The table lists the median optical transition energy and maximum zone-centre phonon frequency without LO shift of 9 crystals that contain silicon, calculated with r2SCAN in VASP 6.6.1.

| crystal | median optical transition energy (eV) | max. phonon at Γ, no LO shift (cm⁻¹) |
|---|---|---|
| Mg2Si (antifluorite) | 3.21 | 286 |
| MgSiAs2 (I-42d) | 4.54 | 393 |
| WSi2 (P6_222) | 3.31 | 421 |
| MoSi2 (P6_222) | 3.30 | 418 |
| SiC (zinc blende) | 7.90 | 793 |
| SiO2 (P3_221) | 14.30 | 1166 |
| SiPb6O8 (F-43m) | 5.84 | 832 |
| CdSiAs2 (I-42d) | 3.80 | 386 |
| SiSn6O8 (F-43m) | 5.31 | 836 |

The median optical transition energy is highest for SiO2 (14.30 eV) and lowest for Mg2Si (3.21 eV). The maximum zone-centre phonon frequency without LO shift and the median optical transition energy tend to increase together: crystals with a higher maximum zone-centre phonon frequency without LO shift mostly have a higher median optical transition energy.

One exception is WSi2. Its maximum zone-centre phonon frequency without LO shift is higher than that of MgSiAs2 (421 cm⁻¹ against 393 cm⁻¹), but its median optical transition energy, 3.31 eV, is lower than that of MgSiAs2, 4.54 eV. The 3 crystals that contain oxygen have a mean median optical transition energy of 8.48 eV. For the others, the mean is 4.34 eV.